# Density of states near the Fermi level and mean nearest-neighbour distance in films with (001) faces that contain tin

For 7 films with (001) faces that contain tin I computed the density of states near the Fermi level and mean nearest-neighbour distance using r2SCAN as implemented in the unnamed plane-wave code. The values are collected below.

```
crystal	crystal structure	film	DOS within 0.2 eV of the Fermi level (states/eV per atom)	mean nearest-neighbour distance (Å)
Ni3Sn2(001)	Pnma	4.1 Å	0.8	2.4631
TiCu6Sn(001)	–	10 Å, Ti at the surface	0.7	2.5272
Cu2AgSn(001)	Cmcm	4.4 Å	0.5	2.6320
Cu3Sn(001)	Pmmn	9.6 Å	0.4	2.5706
InCu6Sn(001)	–	10 Å, In at the surface	0.3	2.5754
AuSnSb(001)	P2_13	10.0 Å	0.3	2.7000
CuAgSn(001)	I4/mmm	19.2 Å	0.3	2.7096
```

Where the mean nearest-neighbour distance is larger, the density of states near the Fermi level tends to be lower, with some exceptions. Cu2AgSn(001) does not fit this: its mean nearest-neighbour distance is larger than that of Cu3Sn(001) (2.6320 Å against 2.5706 Å), yet its density of states near the Fermi level is higher (0.5 states/eV per atom against 0.4 states/eV per atom).